For 8 crystals that contain selenium, the mean nearest-neighbour distance and elastic constant C33 were determined by calculation. The method was PET-OMAD-S and the code was UPET.

| crystal | mean nearest-neighbour distance (Å) | C33 (GPa) |
|---|---|---|
| Tl3BiSe3 (R3m) | 2.8685 | 27 |
| Cd2HgTe2Se (I-4m2) | 2.7348 | 51 |
| CuGe4Te2Se3 (R3m) | 2.7331 | 61 |
| Zn2CdSn3Se3S3 (P31m) | 2.5095 | 62 |
| Zn6Te3SeS2 (P-4m2) | 2.4533 | 81 |
| ZnCd3Hg2Se5S (P3m1) | 2.5738 | 94 |
| Zn2HgTeSe2 (P3m1) | 2.4932 | 96 |
| Ge3SeS2 (P-3m1) | 2.6997 | 96 |

A larger mean nearest-neighbour distance is, for the most part, accompanied by a lower elastic constant C33. Comparing Ge3SeS2 with Zn6Te3SeS2 illustrates a departure from the trend. With a mean nearest-neighbour distance of 2.6997 Å against 2.4533 Å, Ge3SeS2 might be expected to follow the pattern, yet its elastic constant C33 of 96 GPa is higher than the 81 GPa found for Zn6Te3SeS2. Comparing Zn2CdSn3Se3S3 with Zn2HgTeSe2, the mean nearest-neighbour distance is almost unchanged (2.5095 Å and 2.4932 Å), yet the elastic constant C33 separates them clearly, with 62 GPa and 96 GPa. The mean elastic constant C33 is 83 GPa for the 4 crystals that contain sulfur and 59 GPa for all others.